## The formation energy, net spin moment per atom and volume per atom of crystals of space group P4_2/mnm

We look at 8 crystals of space group P4_2/mnm in this table. The columns hold the formation energy, net spin moment per atom and volume per atom. Every value was calculated with VASP 6.6.1 using PBE+U.

```
crystal      formation energy (eV/atom)  net moment per atom (μB)  volume per atom (Å³)
V2TeO6                            -2.16                       0.0                  11.2
Li2FeCuO3                         -1.52                       0.7                  10.7
V2SO6                             -1.80                       0.2                  10.2
EuFe4Si2                          -0.22                       0.3                  14.0
VIr2O6                            -1.67                       0.0                  10.8
V2SeO6                            -1.93                       0.2                  10.8
Mn2CuF6                           -2.58                       1.0                  13.0
Cs2Mn4Zn2O7                       -1.76                       0.0                  15.6
```

Take Li2FeCuO3 and V2SeO6. By volume per atom they are almost twins, at 10.7 Å³ and 10.8 Å³. By net spin moment per atom they differ clearly, at 0.7 μB and 0.2 μB. Now compare volume per atom and net spin moment per atom. In this table there is no clear relation between them.